### A table of shear modulus, formation energy and band gap for crystals that contain phosphorus

For 12 crystals that contain phosphorus, we calculated the shear modulus, formation energy and band gap using PBEsol as implemented in the unnamed code, and the results are collected here.

```
crystal     structure  shear modulus (GPa)  formation energy (eV/atom)  band gap (eV)
Zn2Sn2SbP3         C2                   35                       -0.12            0.3
In4SbP3         P-43m                   27                       -0.13            0.0
Al2AsP          P-6m2                   44                       -0.33            0.0
Al6SbAsP4        C222                   41                       -0.44            1.1
Al4AsP3           R3m                   44                       -0.54            1.2
AuP2           P2_1/c                   36                       -0.06            0.2
Zn2GaPN4          I-4                  105                       -0.54            2.4
ZnSnSbP            Cc                   31                       -0.08            0.2
Zn2Sn2Sb3P         C2                   27                       -0.04            0.0
GaIn5P6          P3m1                   34                       -0.22            0.4
GaIn6P7            R3                   35                       -0.23            0.7
Al4PN3           P3m1                   74                       -1.01            0.0
```

Crystals with a higher formation energy tend to have a lower shear modulus. AuP2 and In4SbP3 go against this trend: AuP2 has the higher formation energy of the two (-0.06 eV/atom against -0.13 eV/atom), yet its shear modulus is higher (36 GPa against 27 GPa). For the 5 crystals that contain antimony, the shear modulus averages 32 GPa. The other crystals average 53 GPa.